### Computed maximum atomic spin moment and density of states near the Fermi level of crystals that contain chromium

For 10 crystals that contain chromium, the maximum atomic spin moment and density of states near the Fermi level were calculated with PBE, using FLEUR MaX-R8.1, and are given in the following table. Before these calculations, the structures were relaxed with PBEsol. Unlike the other columns, the mean atomic mass is obtained from the formula and not from calculation.

```
crystal    structure  max. spin moment of an atom (μB)  mean atomic mass (u)  DOS within 0.2 eV of the Fermi level (states/eV per atom)
ScCrH2          Pmmm                             2.221                  24.7                                                        0.4
CrAlFe2      Heusler                             0.989                  47.7                                                        0.9
Cr3TlB4         Pmmm                             0.356                  50.5                                                        0.6
CaLu2CrO6        R-3                             1.800                  53.8                                                        0.5
CrNi3           R-3m                             0.000                  57.0                                                        1.6
CrNi3          Fm-3m                             1.296                  57.0                                                        1.1
CrInFeCu        P4mm                             2.608                  71.6                                                        0.9
CrNiTe2        P-3m1                             2.835                  91.5                                                        0.6
CrCoTe2        P-3m1                             3.168                  91.5                                                        0.6
HfCrSb2        P-3m1                             2.701                 118.5                                                        0.6
```

Crystals with a higher mean atomic mass tend to have a larger maximum atomic spin moment as well. A counterexample is provided by CrNi3 (R-3m) and ScCrH2. The mean atomic mass is 57.0 u for CrNi3 (R-3m) and 24.7 u for ScCrH2, so that of CrNi3 (R-3m) is higher. The maximum atomic spin moment is 0.000 μB for CrNi3 (R-3m) and 2.221 μB for ScCrH2, so that of CrNi3 (R-3m) is smaller. The largest maximum atomic spin moment in the table belongs to CrCoTe2, with 3.168 μB, and the smallest to CrNi3 (R-3m), with 0.000 μB.